# Calculated change in volume per atom and maximum atomic spin moment of point defects in crystals that contain strontium

The data cover 8 point defects in crystals that contain strontium. Their change in volume per atom and maximum atomic spin moment were computed in the unnamed plane-wave code at the PBEsol level.

| crystal | crystal structure | defect | change in volume (%) | max. spin moment of an atom (μB) |
|---|---|---|---|---|
| Sr2MgB2S6 | C2/m | N-doped, cell of 33 atoms | -0.90 | 0.315 |
| KSrCO3F | P-6m2 | N-doped, cell of 42 atoms | 0.58 | 0.327 |
| SrRuO3 | Imma | Ca-doped, cell of 30 atoms | -0.87 | 0.941 |
| SrNi4O8 | R-3m | 6.25% Co | -0.52 | 1.034 |
| Sr2HfRuO6 | I4/m | Pb-doped, cell of 30 atoms | 0.29 | 1.058 |
| Sr2LaRuO6 | R-3 | Ca-doped, cell of 40 atoms | -1.95 | 1.377 |
| Sr2FeCuSO3 | P4/nmm | 12.5% Y | -1.51 | 3.320 |
| SrTiO3 | cubic perovskite | 12.5% Gd | 4.23 | 6.425 |

The change in volume per atom varies without a clear pattern when the crystals are compared by maximum atomic spin moment. The largest value of the maximum atomic spin moment is 6.425 μB, for SrTiO3 with 12.5% Gd. The smallest is 0.315 μB, for N-doped Sr2MgB2S6.